Elastic constant C12, basal-plane phonon-limited resistivity at 300 K, elastic constant C44 and Debye temperature of crystals of space group P-6m2

Below, elastic constant C12, basal-plane phonon-limited resistivity at 300 K, elastic constant C44 and Debye temperature for 19 crystals of space group P-6m2. All of it was calculated in the unnamed plane-wave code at the PBEsol level.

| crystal | C12 (GPa) | basal-plane phonon-limited resistivity at 300 K (μΩ cm) | C44 (GPa) | elastic Debye temperature (K) |
|---|---|---|---|---|
| SrCdGe | 37 | 78.9 | 22.36 | 240.82 |
| SrCdSi | 39 | 51.8 | 25.23 | 277.67 |
| Sr2NiCuP2 | 63 | 13.5 | 42.71 | 377.39 |
| TiGa2Ag | 72 | 22.9 | 64.39 | 359.93 |
| InCu2Sn | 87 | 5.2 | 56.92 | 256.45 |
| InAg6Sn | 87 | 8.3 | 34.51 | 225.79 |
| Ag2AuPd | 134 | 2.6 | 36.18 | 235.86 |
| W2SiGe | 140 | 20.5 | 205.99 | 403.66 |
| Zr2HfTaN4 | 160 | 72.7 | 140.05 | 583.28 |
| HfTi2NbN4 | 168 | 84.9 | 114.58 | 661.42 |
| V3MoN4 | 177 | 10.9 | 260.09 | 982.93 |
| ZrNb3N4 | 195 | 17.5 | 179.64 | 733.39 |
| Ta3MoN4 | 200 | 27.0 | 191.87 | 608.25 |
| HfTaNb2N4 | 203 | 18.9 | 183.07 | 623.97 |
| TiW2CN2 | 204 | 16.5 | 251.76 | 704.03 |
| Nb5C2N3 | 207 | 13.4 | 159.12 | 721.43 |
| Ta2NbCN2 | 208 | 14.8 | 194.21 | 618.70 |
| Ir3Ru3W2 | 213 | 11.0 | 202.73 | 478.71 |
| TaNb3N4 | 230 | 17.9 | 216.22 | 691.27 |

The Debye temperature spans from InAg6Sn, at 225.79 K, to V3MoN4, at 982.93 K. Sort by elastic constant C44 and the Debye temperature mostly climbs along, though a few crystals step out of line. W2SiGe breaks this: its elastic constant C44 is higher than that of HfTi2NbN4, 205.99 GPa against 114.58 GPa, yet its Debye temperature is lower, 403.66 K against 661.42 K. The mean Debye temperature is 692.87 K for the 10 crystals that contain nitrogen and 317.36 K for all the others.